# Lattice parameter c, shear modulus and bulk modulus across crystals of space group Pmc2_1 that contain nickel

The following table gathers the lattice parameter c, shear modulus and bulk modulus of 6 crystals of space group Pmc2_1 that contain nickel. All values come from calculations with SevenNet-0, carried out in SevenNet 0.13.0.

| crystal | c (Å) | shear modulus (GPa) | bulk modulus (GPa) |
|---|---|---|---|
| VNiRu2Si2 | 5.148 | 43.3 | 195 |
| VCo2NiSi2 | 5.666 | 51.9 | 189 |
| CoNiSiGe | 5.304 | 41.9 | 161 |
| NiPdSiGe | 5.533 | 31.9 | 151 |
| YHfCoNi | 6.529 | 20.6 | 111 |
| YTiCoNi | 6.496 | 20.1 | 109 |

The table suggests that the lattice parameter c generally runs against the bulk modulus: crystals whose bulk modulus is higher mostly have a lattice parameter c that is smaller. The tendency does not hold for VCo2NiSi2 and CoNiSiGe. With a higher bulk modulus (189 GPa against 161 GPa), VCo2NiSi2 still has a larger lattice parameter c (5.666 Å against 5.304 Å). In the table, YHfCoNi has the largest lattice parameter c and VNiRu2Si2 the smallest, with values of 6.529 Å and 5.148 Å respectively.